**Calculated heat capacity at 300 K, maximum zone-centre phonon frequency without LO shift and longitudinal speed of sound of crystals of space group P3m1**

Using UPET, the heat capacity at 300 K, maximum zone-centre phonon frequency without LO shift and longitudinal speed of sound of 9 crystals of space group P3m1 were calculated with PET-OMAD-S. The results are set out in the table below.

```
crystal    isobaric heat capacity at 300 K (J/(K·mol of atoms))  max. phonon at Γ, no LO shift (cm⁻¹)  longitudinal speed of sound (km/s)
MgZnTe2                                                      24                                   261                                 3.6
Al2GaSb3                                                     23                                   322                                 4.3
AlIn3P4                                                      22                                   418                                 5.1
Al2InSbP2                                                    22                                   408                                 5.0
GaAlP2                                                       21                                   430                                 6.5
MgZn2O3                                                      20                                   575                                 6.3
Si7C                                                         19                                   714                                 8.4
ScGaN2                                                       19                                   623                                 7.1
Al2InN3                                                      17                                   775                                 7.6
```

By and large, the maximum zone-centre phonon frequency without LO shift falls as the heat capacity at 300 K rises in this table, so that a higher heat capacity at 300 K usually means a lower maximum zone-centre phonon frequency without LO shift.